**Computed mean nearest-neighbour distance, bulk modulus, effective electron mass and band gap for crystals of space group P-43m**

For 10 crystals of space group P-43m, the table gives the mean nearest-neighbour distance, bulk modulus, effective electron mass and band gap as calculated with r2SCAN in the unnamed code.

```
crystal      mean nearest-neighbour distance (Å)  bulk modulus (GPa)  electron mass (mₑ)  band gap (eV)
Na3CuI4                                    2.800                15.8                 0.3            2.6
Na3CuBr4                                   2.607                20.2                 0.4            2.1
ZnCd3Se4                                   2.541                54.6                 0.1            1.2
Cu4BrCl3                                   2.336                54.9                 0.3            1.0
Ti4NiPt3Ge4                                2.494               164.3                 1.3            0.8
Y3GaN4                                     2.122               126.4                 0.3            0.8
Hg3PbS4                                    2.612                51.7                 0.5            0.8
V4Fe4BiSb3                                 2.495               169.4                 0.6            0.6
Ti4Ni3PtGe4                                2.457               160.7                 0.8            0.4
Zr4Ni3PdSn4                                2.664               130.8                 0.5            0.4
```

The highest bulk modulus belongs to V4Fe4BiSb3, with 169.4 GPa. At the other end, the bulk modulus of Na3CuI4 is lowest, with 15.8 GPa. The data show a broad trend in which the bulk modulus is lower where the band gap is larger. The tendency does not hold for Cu4BrCl3 and Hg3PbS4. With a band gap of 1.0 eV, Cu4BrCl3 exceeds Hg3PbS4 (0.8 eV) in this respect, but its bulk modulus of 54.9 GPa is higher than that of Hg3PbS4, which is 51.7 GPa. The 3 crystals that contain copper have a mean bulk modulus of 30.3 GPa, and the others one of 122.6 GPa.